# Computed volume per atom, density of states near the Fermi level and density of crystals of space group P3m1

The following volume per atom, density of states near the Fermi level and density of 13 crystals of space group P3m1 were calculated with VASP at the r2SCAN+D3(BJ) level.

| crystal | volume per atom (Å³) | DOS within 0.2 eV of the Fermi level (states/eV per atom) | density (g/cm³) |
|---|---|---|---|
| Ga2B2PN3 | 11.66 | 0.238 | 4.166 |
| MgHg2SnO5 | 13.58 | 0.450 | 8.480 |
| GaB2PN2 | 9.36 | 0.124 | 4.445 |
| Zn3SiSe | 19.52 | 0.148 | 5.159 |
| NbSnSe2S2 | 22.27 | 0.394 | 5.390 |
| TaPt2Te3Se3 | 24.22 | 0.421 | 9.072 |
| TaWTe2Se2 | 23.82 | 0.472 | 9.039 |
| NbWTe2Se2 | 23.76 | 0.529 | 8.035 |
| Pt3TeSe5 | 21.43 | 0.281 | 9.536 |
| NbSn2SeS5 | 22.22 | 0.273 | 4.731 |
| ReSnSe2S2 | 21.50 | 0.352 | 6.784 |
| NbPtSe2S2 | 20.59 | 0.397 | 6.856 |
| InB2SbN2 | 12.05 | 0.122 | 6.574 |

A higher density generally goes with a higher density of states near the Fermi level across these crystals. Compare Pt3TeSe5 with NbWTe2Se2: the density is 9.536 g/cm³ against 8.035 g/cm³, while the density of states near the Fermi level is 0.281 states/eV per atom against 0.529 states/eV per atom, so the density of states near the Fermi level of Pt3TeSe5 is lower despite its higher density. Averaged over the 4 crystals that contain tellurium, the density is 8.921 g/cm³, compared with 5.843 g/cm³ for the rest.